Crystals of four elements: densities of states near the Fermi level

For this table we took 12 crystals of four elements and ran LDA calculations in Quantum ESPRESSO 7.5 to get their densities of states near the Fermi level. The geometries came from an earlier relaxation with PBEsol. Mean atomic mass was taken straight from the formula rather than from the calculations.

\begin{tabular}{lrr}
\hline
crystal & DOS within 0.2 eV of the Fermi level (states/eV per atom) & mean atomic mass (u) \\
\hline
TiAl5WMo (P4/mmm) & 0.725 & 58 \\
Ti2TaPdSi4 (Pmmm) & 0.704 & 62 \\
BaCoSO (Cmcm) & 0.702 & 61 \\
BaCo2CN (Fmmm) & 0.549 & 56 \\
TiNbMo2N4 (Cm) & 0.450 & 49 \\
Nb2Cr2CN (P4mm) & 0.429 & 53 \\
TaW3CN3 (P3m1) & 0.380 & 98 \\
TiW2CN2 (P-6m2) & 0.254 & 76 \\
Ta2MoCN2 (Amm2) & 0.178 & 83 \\
ZnPbTeSe (R3m) & 0.121 & 120 \\
Al2GaAsN4 (I-42m) & 0.111 & 32 \\
AlGa2As2N (P3m1) & 0.104 & 55 \\
\hline
\end{tabular}

- Put side by side, mean atomic mass and density of states near the Fermi level showed no clear relation for these crystals.
- We grouped together the 8 crystals that contain nitrogen. Their density of states near the Fermi level averaged 0.307 states/eV per atom, while the other crystals averaged 0.563 states/eV per atom.
- BaCo2CN had a mean atomic mass of 56 u and AlGa2As2N one of 55 u, nearly equal, yet the density of states near the Fermi level of BaCo2CN was 0.549 states/eV per atom and that of AlGa2As2N was 0.104 states/eV per atom.